Results for crystals of space group I4_1/amd: elastic constant C44 and elastic constant C33

Here I collect 7 crystals of space group I4_1/amd together with their elastic constant C44 and elastic constant C33. All values come from my own PBEsol calculations in the unnamed plane-wave code.

| crystal | C44 (GPa) | C33 (GPa) |
|---|---|---|
| TaBO4 | 162.7 | 647.85 |
| HfTiC2 | 166.2 | 536.11 |
| CaHfN2 | 43.8 | 342.81 |
| WB | 241.2 | 609.17 |
| TaAlO4 | 88.9 | 468.93 |
| Au2Pb | 29.0 | 129.74 |
| TaGaO4 | 78.0 | 509.14 |

Broadly, I see elastic constant C33 and elastic constant C44 rising and falling together here, in the sense that a higher elastic constant C33 tends to come with a higher elastic constant C44. I would point to TaBO4 and HfTiC2 as a case that goes against this. Although TaBO4 has the higher elastic constant C33 (647.85 GPa, compared with 536.11 GPa), its elastic constant C44 (162.7 GPa) is lower than that of HfTiC2 (166.2 GPa). I find the highest elastic constant C44 for WB, at 241.2 GPa, and the lowest for Au2Pb, at 29.0 GPa.